The table below lists the maximum zone-centre phonon frequency without LO shift, effective electron mass and Poisson's ratio of 14 crystals of space group Cm, calculated with PBEsol in VASP.

```
crystal      max. phonon at Γ, no LO shift (cm⁻¹)  electron mass (mₑ)  Poisson's ratio
CaMg2CdTe4                                 258.24                0.18            0.402
MgZn3Se4                                   310.17                0.11            0.329
Al2GaInSb4                                 311.86                0.04            0.273
Al2GaSb2As                                 340.19                0.18            0.265
Al2In3SbAs4                                340.57                0.03            0.288
Mg2ZnCdS4                                  358.90                0.19            0.356
Be5HgTe6                                   488.56                0.34            0.254
Mg2Zn3CdO6                                 581.01                0.19            0.371
Y2ScInN4                                   585.09                0.37            0.251
Sc5AlN6                                    692.40                0.41            0.318
ScAl3N4                                    733.46                0.31            0.305
Al2GaInO6                                  766.08                0.28            0.316
K2IBrO6                                    783.36                0.46            0.232
ZrHfGe2O8                                  878.98                0.53            0.355
```

There is no obvious connection between the Poisson's ratio and the maximum zone-centre phonon frequency without LO shift of these crystals. The highest Poisson's ratio in the table belongs to CaMg2CdTe4, at 0.402, and the lowest to K2IBrO6, at 0.232. For Mg2ZnCdS4, the Poisson's ratio is 0.356 and the maximum zone-centre phonon frequency without LO shift 358.90 cm⁻¹. For ZrHfGe2O8, the figures are 0.355 and 878.98 cm⁻¹, so a similar Poisson's ratio comes with a clearly different maximum zone-centre phonon frequency without LO shift.